**Crystals of space group P3m1: elastic constant C12, formation energy and elastic constant C11**

Below are elastic constant C12, formation energy and elastic constant C11 for 9 crystals of space group P3m1. All values come from PET-OMAD-S calculations run in UPET.

| crystal | C12 (GPa) | formation energy (eV/atom) | C11 (GPa) |
|---|---|---|---|
| TaNbVN3 | 168.28 | -1.33 | 561.2 |
| ZrTi2W3N6 | 164.76 | -1.02 | 514.7 |
| HfTi2TaN4 | 163.19 | -1.74 | 486.2 |
| Zr5HfCN5 | 130.09 | -1.83 | 415.7 |
| GaInB2N4 | 200.24 | -0.25 | 269.1 |
| CuAgPdBi | 81.22 | 0.21 | 96.8 |
| CuAgAuSn | 97.06 | 0.06 | 91.7 |
| MgZnTe2 | 32.04 | -0.59 | 61.7 |
| GeSn2Pb | 31.04 | 0.14 | 60.4 |

The formation energy ranges from -1.83 eV/atom for Zr5HfCN5 to 0.21 eV/atom for CuAgPdBi. Most crystals with a higher formation energy have a lower elastic constant C11, with some exceptions. TaNbVN3 and Zr5HfCN5 go against this. TaNbVN3 has the higher formation energy (-1.33 eV/atom against -1.83 eV/atom), yet its elastic constant C11, 561.2 GPa, is higher than that of Zr5HfCN5, 415.7 GPa. A further case is CuAgPdBi against MgZnTe2. Although CuAgPdBi has the higher formation energy (0.21 eV/atom versus -0.59 eV/atom), its elastic constant C11 is higher, at 96.8 GPa compared with 61.7 GPa for MgZnTe2. A mean formation energy of -1.23 eV/atom holds for the 5 crystals that contain nitrogen. The rest average -0.04 eV/atom.